The following table gives the density and lattice parameter a for 10 crystals of space group P3m1 that contain ruthenium. Every entry is the result of a PET-OMAD-S calculation performed with UPET 0.3.1.

| crystal | density (g/cm³) | a (Å) |
|---|---|---|
| NiPtRu2 | 14.40 | 2.68 |
| IrRu3 | 15.25 | 2.70 |
| Ru3Mo | 11.99 | 2.71 |
| Ru3Mo2 | 11.63 | 2.72 |
| AlRu | 7.54 | 2.78 |
| RuMoN2 | 9.45 | 2.85 |
| HfTiRuN3 | 10.18 | 3.16 |
| NbRuN2 | 7.50 | 3.29 |
| NiRu2SiGe2 | 9.37 | 4.16 |
| Ru2SiGe | 9.76 | 4.17 |

No crystal in the table exceeds Ru2SiGe in lattice parameter a (4.17 Å), and none falls below NiPtRu2 (2.68 Å). On the whole, crystals with a larger lattice parameter a have a lower density, although there are exceptions. A counterexample: Ru2SiGe (lattice parameter a 4.17 Å, density 9.76 g/cm³) and AlRu (lattice parameter a 2.78 Å, density 7.54 g/cm³). The lattice parameter a of Ru2SiGe is larger, yet its density is higher. The lattice parameter a hardly distinguishes IrRu3 from Ru3Mo, being 2.70 Å and 2.71 Å respectively. Their density does: 15.25 g/cm³ for IrRu3, 11.99 g/cm³ for Ru3Mo.